Calculated outward shift of the neighbours, maximum shift of a host atom and defect formation energy of point defects in crystals that contain aluminium

In MACE, with MACE-MPA-0, the outward shift of the neighbours, maximum shift of a host atom and defect formation energy were calculated for 16 point defects in crystals that contain aluminium, and the table reports the results.

| crystal | crystal structure | defect | mean outward shift of neighbours (Å) | max. shift of a host atom (Å) | defect formation energy (eV) |
|---|---|---|---|---|---|
| AlGa5N6 | P3m1 | Al vacancy, cell of 47 atoms | 0.2 | 0.26 | 8.26 |
| YScAlN3 | Pm | Al vacancy (6-fold site), cell of 23 atoms | 0.1 | 0.31 | 6.75 |
| Sc3AlN4 | C2/m | N vacancy (next to 1 Al and 5 Sc), cell of 31 atoms | 0.1 | 0.18 | 3.39 |
| Al6Sb3AsP2 | Pmm2 | Al-on-P antisite (site 2 of 2), cell of 24 atoms | 0.2 | 0.19 | 2.65 |
| AlIn2SbAs2 | I-4m2 | Al vacancy, −3% biaxial strain in the (001) plane, cell of 29 atoms | -0.2 | 0.18 | 2.24 |
| AlInPt | half-Heusler | Al-on-Pt antisite, cell of 24 atoms | 0.1 | 0.18 | 1.95 |
| Al8Mo3 | C2/m | Al vacancy (site 1 of 4), cell of 32 atoms | 0.0 | 0.20 | 1.88 |
| Al2NiRu | P4/mmm | Ru vacancy, cell of 31 atoms | 0.0 | 0.05 | 1.85 |
| Al4GaN5 | R3m | Ga-on-Al antisite (site 4 of 4), cell of 40 atoms | 0.0 | 0.06 | 1.84 |
| GaAlAs2 | R3m | As-on-Ga antisite (site 2 of 2), cell of 32 atoms | 0.1 | 0.06 | 1.59 |
| Ti2AlCu | P4/mmm | Ti-on-Al antisite, cell of 32 atoms | 0.0 | 0.05 | 1.27 |
| TiAlNi2 | Heusler | Ni vacancy, cell of 31 atoms | -0.1 | 0.10 | 1.24 |
| MgAl2 | cubic Laves | Mg vacancy, cell of 47 atoms | 0.0 | 0.08 | 1.02 |
| AlNi | R-3m | Al vacancy, cell of 31 atoms | 0.0 | 0.09 | 0.83 |
| AlGa3In2As6 | Pm | Al-on-In antisite (site 1 of 2), cell of 24 atoms | -0.1 | 0.15 | -0.50 |
| AlCuO2 | R-3m | Al-on-Cu antisite, +0.8% biaxial strain in the (0001) plane, cell of 28 atoms | 0.0 | 0.05 | -0.87 |

Although the defect formation energy of the Al vacancy in Al8Mo3 (1.88 eV) is close to that of the Ru vacancy in Al2NiRu (1.85 eV), the maximum shifts of a host atom are clearly apart, 0.20 Å and 0.05 Å. Crystals with a higher defect formation energy mostly have a larger maximum shift of a host atom as well. The tendency does not hold for the Ru vacancy in Al2NiRu and the Al-on-In antisite in AlGa3In2As6. Of the two, the Ru vacancy in Al2NiRu has the higher defect formation energy (1.85 eV against -0.50 eV), while its maximum shift of a host atom is smaller: 0.05 Å against 0.15 Å. Of the entries, 4 contain nitrogen, and their mean maximum shift of a host atom is 0.20 Å, compared with 0.12 Å for the remaining crystals.